**Density and volume per atom for crystals that contain manganese**

Listed: 14 crystals that contain manganese, with their density and volume per atom from SevenNet-l3i5 calculations in SevenNet 0.13.0.

```
crystal          structure  density (g/cm³)  volume per atom (Å³)
MnSO4                 Cmcm             3.29                12.684
Li4VMnCo2P4          I-42m             3.77                13.793
NaYMn2O6             P-6m2             4.61                11.457
TiMnZn2O6           P4/mmm             4.95                11.046
ZrMnO3                 R-3             5.05                12.780
MnGe4Te3Se2           I4mm             5.84                25.214
Mn2NiSe4            spinel             6.04                19.014
Mn3FeP4                 Pm             6.06                11.807
Ta2Mn2O7             Fd-3m             6.96                12.664
MnFe2Si            Heusler             7.41                10.904
Mn3AgN               Pm-3m             7.43                12.821
Mn3GaFe3P            P-4m2             7.71                11.665
MnCoSb        half-Heusler             7.92                16.466
MnFe5Co2NiPt            Pm            10.10                11.607
```

Range of the density: from 3.29 g/cm³ for MnSO4 to 10.10 g/cm³ for MnFe5Co2NiPt. Volume per atom and density appear unrelated in these data. To obtain the density in g/cm³, divide the mean atomic mass (in u) by the volume per atom (in Å³) and multiply by 1.6605. Mn3FeP4 and MnFe5Co2NiPt: volume per atom 11.807 Å³ and 11.607 Å³, density 6.06 g/cm³ and 10.10 g/cm³. Almost equal in the one, clearly apart in the other.